**Elastic constant C44 and density of crystals of space group P4/mmm that contain oxygen**

This table lists the elastic constant C44 and density of 7 crystals of space group P4/mmm that contain oxygen, which I calculated with MACE-MPA-0 in MACE.

```
crystal     C44 (GPa)  density (g/cm³)
Ba3ZrHf2O9         85              7.4
La2TiGaO6          82              6.7
La2ScTiO6          75              6.0
Ba2CaSn3O9         72              6.3
Ca2ZrTiO6          68              4.0
La2ScInO6          55              6.3
CeTiSO2            18              5.7
```

The elastic constant C44 is highest for Ba3ZrHf2O9, at 85 GPa, and lowest for CeTiSO2, at 18 GPa. Most crystals with a higher density also come out with a higher elastic constant C44. Against this tendency, the elastic constant C44 of La2ScInO6 (55 GPa) is lower than that of La2ScTiO6 (75 GPa), although La2ScInO6 has a higher density (6.3 g/cm³ against 6.0 g/cm³). I should point out that these calculations say nothing about whether every crystal listed can actually be made. Some are known only on paper.